Films with (11-20) faces, calculated ionisation energy, minimum direct gap and electron affinity

For 10 films with (11-20) faces, the ionisation energy, minimum direct gap and electron affinity were calculated with revPBE using GPAW. The results are given below. All structures were relaxed with PBEsol before these calculations.

\begin{tabular}{lrrrrr}
\hline
crystal & crystal structure & film & ionisation energy (eV) & minimum direct gap (eV) & electron affinity (eV) \\
\hline
VInC2(11-20) & R3m & 6.8 Å & 3.86 & 0.4 & 3.66 \\
In3Sb2As(11-20) & P3m1 & 9.0 Å & 4.45 & 0.9 & 3.57 \\
Y2H2C(11-20) & P-3m1 & 3.6 Å & 2.42 & 1.0 & 1.48 \\
Al2GaP3(11-20) & P3m1 & 9.7 Å & 5.44 & 1.2 & 4.42 \\
Si2GeSn(11-20) & R3m & 6.1 Å, H-capped & 4.66 & 1.5 & 3.12 \\
Pb2SeS(11-20) & R-3m & 4.3 Å & 4.49 & 1.8 & 2.80 \\
AlN(11-20) & wurtzite & 4.7 Å & 5.25 & 2.2 & 3.09 \\
MgZnO2(11-20) & P3m1 & 9.8 Å & 5.62 & 2.2 & 3.46 \\
CdZnS2(11-20) & P3m1 & 7.9 Å & 6.10 & 2.3 & 3.80 \\
CsRbSnF6(11-20) & P3m1 & 6.2 Å & 7.47 & 5.3 & 2.21 \\
\hline
\end{tabular}

Of the crystals listed, Al2GaP3(11-20) has the largest electron affinity (4.42 eV) and Y2H2C(11-20) the smallest electron affinity (1.48 eV). In these data, the minimum direct gap gives no clear indication of the electron affinity.